The table below gives the minimum direct gaps of 11 crystals that contain hafnium, calculated with GLLB-SC in GPAW. The structures used had previously been relaxed with PBEsol. The column of mean atomic mass follows directly from each formula rather than from the calculations. These results say nothing about whether each crystal can be synthesised, and some of the structures exist only in theory.

```json
[
  {"crystal": "HfSi2O6", "structure": "C222", "mean atomic mass (u)": 36.7, "minimum direct gap (eV)": 9.418},
  {"crystal": "ZrHf3O8", "structure": "P1", "mean atomic mass (u)": 62.9, "minimum direct gap (eV)": 7.532},
  {"crystal": "HfO2", "structure": "rutile", "mean atomic mass (u)": 70.2, "minimum direct gap (eV)": 7.007},
  {"crystal": "SrHfO3", "structure": "P4/mbm", "mean atomic mass (u)": 62.8, "minimum direct gap (eV)": 6.909},
  {"crystal": "HfAl2PbO6", "structure": "I-42m", "mean atomic mass (u)": 53.6, "minimum direct gap (eV)": 4.979},
  {"crystal": "HfSi2N4", "structure": "R3m", "mean atomic mass (u)": 41.5, "minimum direct gap (eV)": 4.423},
  {"crystal": "HfSi4GeN8", "structure": "I-4", "mean atomic mass (u)": 34.0, "minimum direct gap (eV)": 4.186},
  {"crystal": "Ba2HfTiO6", "structure": "P4/mmm", "mean atomic mass (u)": 59.7, "minimum direct gap (eV)": 3.936},
  {"crystal": "HfTiSiGeO8", "structure": "I-4m2", "mean atomic mass (u)": 37.9, "minimum direct gap (eV)": 3.035},
  {"crystal": "Hf2SiGe3N8", "structure": "Cm", "mean atomic mass (u)": 51.1, "minimum direct gap (eV)": 2.393},
  {"crystal": "Hf4TeS7", "structure": "R3m", "mean atomic mass (u)": 88.8, "minimum direct gap (eV)": 0.711}
]
```

Of the crystals listed, HfSi2O6 has the largest minimum direct gap (9.418 eV) and Hf4TeS7 the smallest minimum direct gap (0.711 eV). There is no evident connection here between minimum direct gap and mean atomic mass.